The 11 point defects in crystals that contain magnesium in the table come with their defect formation energy and maximum shift of a host atom. These are PET-OMat-S results from UPET 0.3.1.

\begin{tabular}{lrrrr}
\hline
crystal & crystal structure & defect & defect formation energy (eV) & max. shift of a host atom (Å) \\
\hline
Mg2ZnHg2Te5 & Cm & Mg interstitial, cell of 31 atoms & -0.391 & 2.69 \\
Mg5Cd & C2/m & Cd interstitial, cell of 37 atoms & 1.821 & 2.40 \\
MgZn5Te3Se3 & P3m1 & Se interstitial, cell of 37 atoms & 0.907 & 1.10 \\
Mg6Zn2BN & P4/mmm & B-on-Zn antisite, cell of 40 atoms & 2.128 & 0.63 \\
SrMg2N2 & P-3m1 & Sr interstitial, cell of 31 atoms & 6.697 & 0.35 \\
MgZn3O4 & R3m & Zn interstitial, cell of 33 atoms & 3.955 & 0.21 \\
Mg6AgAu & P4/mmm & Au vacancy, cell of 31 atoms & 2.177 & 0.15 \\
CaMg2 & P6\_3/mmc & Mg-on-Ca antisite, cell of 36 atoms & 0.176 & 0.10 \\
Mg2Si & antifluorite & Si-on-Mg antisite, cell of 24 atoms & 1.993 & 0.09 \\
MgSnO3 & R-3 & Mg-on-Sn antisite, cell of 40 atoms & 1.980 & 0.09 \\
LiMg7 & P-6m2 & Mg vacancy (site 2 of 3), +0.5\% biaxial strain in the (0001) plane, cell of 47 atoms & 0.792 & 0.04 \\
\hline
\end{tabular}

The maximum shift of a host atom does not follow the defect formation energy in any obvious way. The maximum shift of a host atom ranges from 0.04 Å for the Mg vacancy in LiMg7 to 2.69 Å for the Mg interstitial in Mg2ZnHg2Te5. The defects are neutral. Their energies are for atoms exchanged with the pure elements.